The band gaps of 7 crystals of two elements appear in the table that follows. They come from calculations with B3LYP, carried out in the unnamed plane-wave code. It should be borne in mind that the atomic positions and cell shapes come from a prior relaxation with PBEsol. The mean atomic mass column is obtained from the formula alone, not from the computed results.

```
crystal,structure,mean atomic mass (u),band gap (eV)
PbTe,rock salt,167,1.52
PbSe,rock salt,143,1.03
PbS,rock salt,120,1.13
WO3,P6/mmm,58,2.12
Ge3N4,I-43d,39,3.70
TiO2,I4_1/amd,27,3.91
SiO2,I-42d,20,7.84
```

The mean atomic mass and the band gap broadly move in opposite directions: the crystals with a higher mean atomic mass are, for the most part, those with a smaller band gap. This does not hold for every pair. Although the mean atomic mass of PbTe (167 u) is higher than that of PbSe (143 u), the band gap of PbTe is larger: 1.52 eV against 1.03 eV.

Splitting the table, the mean band gap is 1.23 eV for the 3 crystals that contain lead and 4.39 eV for the remaining ones. Where only one element changes, moving down its group, the band gap follows no single direction: PbS 1.13 eV, PbSe 1.03 eV, PbTe 1.52 eV.